## Point defects in crystals that contain silver: distance to the site's neighbours and change in volume per atom

Using VASP with PBEsol, we calculated the distance to the site's neighbours and change in volume per atom for 11 point defects in crystals that contain silver. The table shows what came out.

| crystal | crystal structure | defect | mean distance to neighbours (Å) | change in volume (%) |
|---|---|---|---|---|
| NiAg2Sn | P4/nmm | 6.25% Cd | 2.903 | 0.68 |
| Ag | fcc | 3.7% Pt | 2.850 | -0.34 |
| Cs2InAgCl6 | Fm-3m | Mg-doped, cell of 40 atoms | 2.519 | 0.12 |
| Cu3Ag3Sn2 | Pm | 16.7% Ni | 2.778 | -3.27 |
| InAgSe2 | I-42d | Zn-doped, cell of 32 atoms | 2.452 | -1.93 |
| Cs2AgBiBr6 | Fm-3m | Cd-doped, cell of 40 atoms | 2.766 | 1.19 |
| AlAgS2 | I-42d | O-doped, cell of 32 atoms | 2.515 | -0.98 |
| NaAgBr2 | R-3m | S-doped, cell of 28 atoms | 2.699 | -1.57 |
| Al3Cu4Ag3 | P3m1 | 6.25% Pt | 2.736 | 0.61 |
| La2CuAgSi2 | P-6m2 | Pb-doped, cell of 24 atoms | 2.617 | 1.91 |
| YAgAu4 | F-43m | Cd-doped, cell of 24 atoms | 2.724 | 0.73 |

The distance to the site's neighbours spans from 2.452 Å for Zn-doped InAgSe2 to 2.903 Å for NiAg2Sn with 6.25% Cd. For these crystals, the change in volume per atom and the distance to the site's neighbours seem to vary independently of each other.